For 11 crystals of space group Pm-3m, I calculated volume per atom and density with PBE in VASP, and the table collects them. Unlike the other columns, the mean atomic mass follows from the formula alone.

| crystal | volume per atom (Å³) | mean atomic mass (u) | density (g/cm³) |
|---|---|---|---|
| Rb4S3 | 42.9 | 62.58 | 2.4 |
| Mg6F | 42.4 | 23.55 | 0.9 |
| Na4Hg | 40.5 | 58.51 | 2.4 |
| TaSi6 | 27.1 | 49.92 | 3.1 |
| Os3ReTe | 21.2 | 176.90 | 13.8 |
| Sn3C2 | 20.9 | 76.03 | 6.0 |
| W2C3 | 12.5 | 80.74 | 10.7 |
| Mg2Ti3O3 | 12.4 | 30.03 | 4.0 |
| Ga3InN4 | 10.8 | 47.50 | 7.3 |
| Fe3PdC | 10.7 | 57.19 | 8.9 |
| Ta2H3 | 9.1 | 72.98 | 13.3 |

The largest volume per atom in the table belongs to Rb4S3 at 42.9 Å³, and the smallest to Ta2H3 at 9.1 Å³. Crystals with a larger volume per atom mostly have a lower density, though not in every case. Compare Os3ReTe with Ga3InN4: Os3ReTe has the larger volume per atom, 21.2 Å³ against 10.8 Å³, while its density of 13.8 g/cm³ is higher than the 7.3 g/cm³ of Ga3InN4. The reason Os3ReTe is denser than Ga3InN4 despite its larger volume per atom is the mean atomic mass, 176.90 u for Os3ReTe against 47.50 u for Ga3InN4. Since density is that mass divided by the volume per atom, this difference outweighs the larger volume. The volume per atom of W2C3 (12.5 Å³) is close to that of Mg2Ti3O3 (12.4 Å³). Their density, however, is 10.7 g/cm³ and 4.0 g/cm³ respectively.